The table below gives the bulk modulus and longitudinal speed of sound of 9 crystals that contain copper, calculated with PBEsol in VASP.

```json
[
  {"crystal": "LaCuO2 (R-3m)", "bulk modulus (GPa)": 110, "longitudinal speed of sound (km/s)": 5.146},
  {"crystal": "TiCu (CsCl type)", "bulk modulus (GPa)": 142, "longitudinal speed of sound (km/s)": 5.498},
  {"crystal": "TlCuSeS (Pmm2)", "bulk modulus (GPa)": 62, "longitudinal speed of sound (km/s)": 3.619},
  {"crystal": "CuSiO3 (R3c)", "bulk modulus (GPa)": 238, "longitudinal speed of sound (km/s)": 7.994},
  {"crystal": "ZnBeGaCuS4 (I-4)", "bulk modulus (GPa)": 88, "longitudinal speed of sound (km/s)": 5.996},
  {"crystal": "CuAsS2 (P3m1)", "bulk modulus (GPa)": 90, "longitudinal speed of sound (km/s)": 5.464},
  {"crystal": "NbCu3Te4 (I-42m)", "bulk modulus (GPa)": 61, "longitudinal speed of sound (km/s)": 3.401},
  {"crystal": "TlCu4S3 (P4/mmm)", "bulk modulus (GPa)": 60, "longitudinal speed of sound (km/s)": 3.489},
  {"crystal": "CuInS2 (P-4m2)", "bulk modulus (GPa)": 75, "longitudinal speed of sound (km/s)": 4.801}
]
```

Of all the crystals listed, CuSiO3 has the highest longitudinal speed of sound (7.994 km/s) and NbCu3Te4 the lowest (3.401 km/s). In most cases, going to a crystal with a higher longitudinal speed of sound also brings a higher bulk modulus. The tendency does not hold everywhere. Take ZnBeGaCuS4 and LaCuO2: ZnBeGaCuS4 has the higher longitudinal speed of sound, 5.996 km/s against 5.146 km/s, but its bulk modulus of 88 GPa is lower than the 110 GPa of LaCuO2.